The table below lists the minimum direct gaps of 12 crystals of space group I-4m2, calculated with r2SCAN in GPAW 26.7.0. Structural relaxation had been done earlier, with PBE. The mean atomic mass is not a result of the calculations but follows directly from the formula.

```
crystal     mean atomic mass (u)  minimum direct gap (eV)
TiSnO4                        38                     3.06
TiSnSe4                       80                     0.30
ZrHfSi2O8                     38                     5.55
AlIn2SbAs2                    88                     0.26
HfTiO4                        48                     2.88
Al3Sb2As                      67                     1.30
Cd2HgTe2Se                   127                     0.34
TiSnS4                        49                     0.71
Zn2HgTe2Se                   111                     0.57
NbSi2BiO8                     41                     1.23
AlGa2SbAs2                    73                     0.56
In3AsP2                       80                     0.49
```

In general, the mean atomic mass tends to be lower where the minimum direct gap is larger, though not in every case. For Zn2HgTe2Se (minimum direct gap 0.57 eV, mean atomic mass 111 u) and TiSnSe4 (minimum direct gap 0.30 eV, mean atomic mass 80 u), the tendency fails: the larger minimum direct gap belongs to Zn2HgTe2Se, yet its mean atomic mass is higher.

Likewise, Cd2HgTe2Se has a larger minimum direct gap than AlIn2SbAs2 (0.34 eV and 0.26 eV), and yet the mean atomic mass of Cd2HgTe2Se, 127 u, is higher than that of AlIn2SbAs2, 88 u. Zn2HgTe2Se and AlGa2SbAs2 have nearly the same minimum direct gap, 0.57 eV and 0.56 eV, but clearly different mean atomic masses, 111 u and 73 u.